Table of surface energy and density of states near the Fermi level for films with (010) faces

Calculations with PBE in GPAW gave the surface energy and density of states near the Fermi level of 10 films with (010) faces, which are listed in the table.

```
crystal,crystal structure,film,surface energy (J/m²),DOS within 0.2 eV of the Fermi level (states/eV per atom)
Hf3WO8(010),Cmmm,6.9 Å,0.734,0.52
WSiGe(010),Pmmn,16.1 Å,1.914,0.56
W2MoSi6(010),Fmmm,7.9 Å,2.369,0.59
Cu3AuSn4(010),C2/m,4.3 Å,0.665,0.41
CoNiB2(010),Amm2,8.8 Å,2.720,0.53
ZrTiSi2(010),Pmc2_1,15.5 Å,2.274,0.64
Hf5NbC6(010),C2/m,14.7 Å,3.482,0.29
NiPtSi2(010),Pmn2_1,16.2 Å,1.742,0.41
TaWMo(010),Cmmm,6.8 Å,3.122,1.11
TiCu2Mo(010),Pmn2_1,9.6 Å,1.263,0.89
```

Knowing the density of states near the Fermi level of a crystal here gave no clear indication of its surface energy. Hf3WO8(010) and CoNiB2(010) showed that a similar density of states near the Fermi level (0.52 states/eV per atom against 0.53 states/eV per atom) need not mean a similar surface energy: they had 0.734 J/m² and 2.720 J/m². The 3 crystals that contain molybdenum averaged 0.86 states/eV per atom in density of states near the Fermi level, while all other crystals averaged 0.48 states/eV per atom.